This table contains 7 crystals that contain carbon with their band gaps, calculated with HSE06 in the unnamed code. Before the property calculations, each structure was relaxed with PBEsol. Mean atomic masses are obtained from the formulas and are independent of the calculations.

```
crystal      structure  mean atomic mass (u)  band gap (eV)
Si5SnC6             Pm                    28          1.694
HfSi4CN8            Pm                    30          3.092
Si2SnC3         Cmc2_1                    35          3.408
Nb2Cr2CN        P2_1/m                    53          0.000
HfCrCN          P4/mmm                    64          0.000
Lu4TeSeC2          R3m                   116          0.490
Tl8Te2SeC4S        R3m                   128          0.000
```

For the 3 entries that contain silicon, the mean band gap is 2.731 eV. It is 0.122 eV for all other entries. Crystals with a higher mean atomic mass tend to have a smaller band gap. The tendency does not hold for Si2SnC3 compared with Si5SnC6. Although Si2SnC3 has the higher mean atomic mass (35 u, against 28 u for Si5SnC6), its band gap of 3.408 eV is larger than the 1.694 eV of Si5SnC6. The data say nothing about whether the crystals can be prepared. Some of them are purely hypothetical.